The band gap and ionisation energy of 9 films with (10-10) faces were calculated with LDA in SIESTA 5.4.2, and the results are collected in the following table. The crystal structures used here had previously been relaxed with PBE.

| crystal | crystal structure | film | band gap (eV) | ionisation energy (eV) |
|---|---|---|---|---|
| MgO(10-10) | wurtzite | 5.7 Å | 3.0 | 5.72 |
| HgTe(10-10) | P3_221 | 15.1 Å | 0.9 | 5.42 |
| Rb2SnF6(10-10) | P-3m1 | 16.1 Å | 4.9 | 7.50 |
| ZnS(10-10) | P6_3mc | 7.8 Å | 0.8 | 5.11 |
| Sc2AlN3(10-10) | P-3m1 | 8.1 Å | 0.7 | 4.05 |
| SiC(10-10) | P6_3mc | 5.4 Å, H-capped | 3.1 | 5.24 |
| Zn3Cd3TeSe3S2(10-10) | P31m | 18.9 Å | 1.3 | 5.73 |
| GaAs(10-10) | wurtzite | 14.0 Å | 0.7 | 5.01 |
| ZnSe(10-10) | wurtzite | 10.5 Å | 1.7 | 5.89 |

- A higher ionisation energy is, for most entries, accompanied by a larger band gap.
- This does not apply to every pair. Zn3Cd3TeSe3S2(10-10) has a higher ionisation energy than SiC(10-10) (5.73 eV and 5.24 eV) and nevertheless a smaller band gap (1.3 eV and 3.1 eV).
- MgO(10-10) and Zn3Cd3TeSe3S2(10-10) have nearly the same ionisation energy (5.72 eV and 5.73 eV) but clearly different band gaps (3.0 eV and 1.3 eV).